For each of 9 single layers, the density of states near the Fermi level and mean nearest-neighbour distance were calculated with rVV10 using the unnamed plane-wave code and are given in the table below.

```
crystal      DOS within 0.2 eV of the Fermi level (states/eV per atom)  mean nearest-neighbour distance (Å)
CdAgSb3                                                          0.445                               2.9220
In2SnTe2Se2                                                      0.327                               2.9032
SiPbTeSe2                                                        0.375                               2.7202
ZrHfTeS3                                                         0.134                               2.6260
TaNbPdSe6                                                        0.155                               2.5694
ReWTeS3                                                          0.450                               2.4734
VSnS4                                                            0.449                               2.4440
CrGa2S4                                                          0.394                               2.3289
B2TeC                                                            0.194                               1.8120
```

Sorting by density of states near the Fermi level gives no clear ordering of the mean nearest-neighbour distance. The density of states near the Fermi level ranges from 0.134 states/eV per atom for ZrHfTeS3 to 0.450 states/eV per atom for ReWTeS3.